Entropy at 298 K, transverse speed of sound and Young's modulus of crystals of space group Im-3m

Below are the entropy at 298 K, transverse speed of sound and Young's modulus of 8 crystals of space group Im-3m. All values come from PET-OMAD-S calculations run in UPET 0.3.1.

\begin{tabular}{lrrr}
\hline
crystal & entropy at 298 K (J/(K·mol of atoms)) & transverse speed of sound (km/s) & Young's modulus (GPa) \\
\hline
Al4Co3Os & 22.7 & 3.862 & 306.19 \\
Al3Ru4Si & 24.7 & 3.658 & 284.80 \\
Al4RuOs3 & 27.0 & 2.989 & 280.61 \\
Mg4AuRh3 & 30.4 & 2.524 & 137.59 \\
Sc4AgRh3 & 34.2 & 2.331 & 108.66 \\
LiSc3Pd4 & 36.6 & 2.000 & 78.52 \\
Y4CuIr3 & 40.4 & 1.831 & 96.89 \\
Ta7W & 42.6 & 1.194 & 71.11 \\
\hline
\end{tabular}

Of all entries, Al4Co3Os has the highest Young's modulus (306.19 GPa) and Ta7W the lowest (71.11 GPa). Crystals with a higher Young's modulus mostly have a lower entropy at 298 K. Y4CuIr3 departs from this pattern relative to LiSc3Pd4. Its Young's modulus is higher, 96.89 GPa against 78.52 GPa, while its entropy at 298 K is higher, 40.4 J/(K·mol of atoms) against 36.6 J/(K·mol of atoms). Of the crystals, 3 contain aluminium. Their mean Young's modulus is 290.53 GPa, compared with 98.55 GPa for the remainder.